Using GPAW 26.7.0 with HSE06@PBE, we calculated the band gaps of 12 crystals of four elements. The table summarizes the values. All calculations used structures that had been relaxed beforehand with r2SCAN. The mean atomic mass is taken from the formula of each crystal and was not calculated.

| crystal | mean atomic mass (u) | band gap (eV) |
|---|---|---|
| Zr2SbAs3S12 (Pm) | 50.76 | 1.898 |
| CaCdC2O6 (P2_1/c) | 27.25 | 5.687 |
| Cs2TeI4Cl2 (I4/mmm) | 107.99 | 2.080 |
| AlGa3SbAs3 (Cm) | 72.83 | 1.050 |
| MgCdMo2O8 (P2) | 38.05 | 4.182 |
| Si2Ge3SnN8 (Pm) | 36.06 | 3.736 |
| CaSbAsO6 (P312) | 36.97 | 5.041 |
| Mg2SiGeO6 (Cm) | 24.53 | 2.513 |
| HfSiGe2O8 (Pm) | 39.99 | 3.784 |
| Mg2HfGeO6 (Cc) | 39.57 | 4.969 |
| Al2Ga6AsP7 (P3m1) | 47.75 | 2.005 |
| Zn4Cd2Te3S3 (Cm) | 80.44 | 1.297 |

In most cases, a higher mean atomic mass goes together with a smaller band gap. One exception: Mg2HfGeO6 has a higher mean atomic mass than Mg2SiGeO6 (39.57 u against 24.53 u), while the band gap of Mg2HfGeO6 is larger (4.969 eV against 2.513 eV).

A further exception appears for Cs2TeI4Cl2 and Zr2SbAs3S12. Although the mean atomic mass of Cs2TeI4Cl2 (107.99 u) is higher than that of Zr2SbAs3S12 (50.76 u), the band gap of Cs2TeI4Cl2, 2.080 eV, is larger than the 1.898 eV found for Zr2SbAs3S12. The band gap ranges from 1.050 eV for AlGa3SbAs3 to 5.687 eV for CaCdC2O6.